For 12 crystals that contain lithium, the table gives the band gap, formation energy and mean nearest-neighbour distance as calculated with PBE+D3. The calculations were run in SIESTA 5.4.2. The mean atomic mass is taken from the formula of each crystal and does not come from the calculations.

```
crystal             band gap (eV)  mean atomic mass (u)  formation energy (eV/atom)  mean nearest-neighbour distance (Å)
LiCl (rock salt)             6.51                 21.20                     −2.0830                                2.554
K3LiBr4 (Pm-3m)              4.09                 55.48                     −2.0703                                3.217
KLiICl (R3m)                 3.75                 52.10                     −1.8435                                2.963
KNaLi2I2Cl2 (R3m)            3.55                 50.08                     −1.7985                                2.896
NaLiICl (R3m)                3.47                 48.07                     −1.7603                                2.835
Li2CdSiO4 (C222_1)           2.90                 27.30                     −2.2159                                1.801
Li2CdGeO4 (C222_1)           2.40                 32.86                     −1.7857                                1.892
LiAgF2 (R-3m)                1.84                 38.20                     −2.0538                                2.048
LiAgO (I4/mmm)               1.14                 43.60                     −1.0788                                1.981
Li4PH (I4_1/a)               1.04                  9.96                     −0.5872                                1.932
LiAuIBr (P3m1)               0.88                102.68                     −0.8503                                2.712
Li4AsH (I4_1/a)              0.85                 17.28                     −0.5899                                1.936
```

In this table, a higher formation energy mostly goes along with a smaller band gap. Li2CdSiO4 and KLiICl are one counterexample. The formation energy of KLiICl (−1.8435 eV/atom) is higher than that of Li2CdSiO4 (−2.2159 eV/atom), but the band gap of KLiICl (3.75 eV) is larger than that of Li2CdSiO4 (2.90 eV). A similar formation energy does not mean a similar band gap here. The formation energy is −2.0830 eV/atom for LiCl and −2.0538 eV/atom for LiAgF2, while the band gap is 6.51 eV and 1.84 eV.

The band gaps obtained with PBE+D3 usually fall below those found in measurements.